Overview of densities of states near the Fermi level in crystals of two elements

For 8 crystals of two elements, the table gives the densities of states near the Fermi level calculated with WC in FLEUR MaX-R8.1. All calculations start from structures relaxed with LDA. Unlike the other columns, the mean atomic mass comes directly from the formula.

```
crystal  structure  DOS within 0.2 eV of the Fermi level (states/eV per atom)  mean atomic mass (u)
Hf5Nb3          Pm                                                        1.1                   146
Mo2N      I4_1/amd                                                        0.7                    69
MnTe     NiAs type                                                        1.1                    91
Ru9Re        P-6m2                                                        0.8                   110
Na2Cl3        R-3c                                                        0.8                    30
Al5Cu2         P-1                                                        0.3                    37
Pt9Re        P-6m2                                                        1.5                   194
ZrB2        P6/mmm                                                        0.1                    38
```

Of all entries, Pt9Re has the highest density of states near the Fermi level, at 1.5 states/eV per atom, and ZrB2 the lowest, at 0.1 states/eV per atom. Crystals with a higher density of states near the Fermi level mostly have a higher mean atomic mass as well. Na2Cl3 and ZrB2 go against this tendency. The density of states near the Fermi level of Na2Cl3 is higher (0.8 states/eV per atom against 0.1 states/eV per atom), but its mean atomic mass is lower (30 u against 38 u).